### A table of mean nearest-neighbour distance and maximum zone-centre phonon frequency without LO shift for crystals that contain selenium

Using the unnamed code with r2SCAN+D4, I calculated the mean nearest-neighbour distance and maximum zone-centre phonon frequency without LO shift of 18 crystals that contain selenium, and these are the values.

| crystal | structure | mean nearest-neighbour distance (Å) | max. phonon at Γ, no LO shift (cm⁻¹) |
|---|---|---|---|
| SiSe2 | C222_1 | 2.2794 | 462.7 |
| Zn4SeS3 | P3m1 | 2.3380 | 342.1 |
| InCuSe2 | P6_3/mmc | 2.3636 | 328.4 |
| MgAlGaSe4 | I-4 | 2.4224 | 369.6 |
| Ga3InSe2S2 | P3m1 | 2.4409 | 328.5 |
| GaSe | P6_3/mmc | 2.4439 | 310.2 |
| GaInSeS | P3m1 | 2.4934 | 312.7 |
| Mg3Zn2CdSe6 | P31m | 2.5014 | 297.1 |
| Al4Te2SeS | P3m1 | 2.5178 | 457.1 |
| Ga3InTeSe3 | P3m1 | 2.5303 | 295.6 |
| MgSe | R3m | 2.5659 | 334.6 |
| MgSe | zinc blende | 2.5668 | 276.7 |
| In2SeS | P-6m2 | 2.5845 | 279.1 |
| InSe | Pnnm | 2.6439 | 236.2 |
| Hg5TeSe4 | I-4m2 | 2.6890 | 164.0 |
| In2TeSe | R3m | 2.7440 | 212.6 |
| Cd2SeS | P4/mmm | 2.7719 | 208.5 |
| Sb2Se3 | R-3m | 2.8316 | 210.9 |

Crystals with a higher maximum zone-centre phonon frequency without LO shift mostly have a smaller mean nearest-neighbour distance. An exception to this tendency: Al4Te2SeS has a maximum zone-centre phonon frequency without LO shift of 457.1 cm⁻¹, above the 328.4 cm⁻¹ of InCuSe2, but its mean nearest-neighbour distance (2.5178 Å) is larger than that of InCuSe2 (2.3636 Å). At the top of the range in maximum zone-centre phonon frequency without LO shift is SiSe2 with 462.7 cm⁻¹, at the bottom Hg5TeSe4 with 164.0 cm⁻¹.